For 9 single layers, I calculated the electron affinity, ionisation energy and band gap with HSE06@PBE in GPAW 26.7.0, and the results are in the table below. These calculations start from structures that had already been relaxed with r2SCAN+D3(BJ).

```
crystal    electron affinity (eV)  ionisation energy (eV)  band gap (eV)
LiHO                         0.95                     6.6          5.618
CaH2O2                       0.96                     6.3          5.376
LaIO                         1.81                     7.2          5.385
Zn3CdCl8                     3.01                     8.7          5.743
InTe                         3.58                     5.8          2.182
AgSbP2Se6                    3.68                     6.0          2.284
MgZnI4                       3.86                     6.8          2.973
In2Se3                       3.94                     5.9          1.975
Zr2HfSe6                     4.64                     6.0          1.409
```

Broadly speaking, a crystal with a larger band gap also has a higher ionisation energy, but the pattern is not strict. Compare InTe with Zr2HfSe6. The band gap of InTe is larger (2.182 eV against 1.409 eV), and still its ionisation energy of 5.8 eV is lower than that of Zr2HfSe6, which is 6.0 eV.